**Crystals of space group Cmc2_1: band gaps**

This table holds calculated band gaps for 10 crystals of space group Cmc2_1. The method is GLLB-SC, and the program is GPAW 26.7.0. All crystal structures had first been relaxed with rev-vdW-DF2. Mean atomic mass comes from the formula, not from the calculations.

```
crystal	band gap (eV)	mean atomic mass (u)
SnO	2.56	67
HI	4.98	64
GeSnO2	2.75	56
IF3	3.29	46
AsN	2.35	44
GeO	3.22	44
HBr	7.75	40
ClF3	4.73	23
HCl	9.82	18
HF	14.06	10
```

Of all entries, HF has the largest band gap (14.06 eV) and AsN the smallest (2.35 eV). Crystals with a higher mean atomic mass mostly have a smaller band gap. Compare HI with AsN. With 64 u, HI has the higher mean atomic mass (against 44 u), yet its band gap of 4.98 eV is larger than the 2.35 eV of AsN.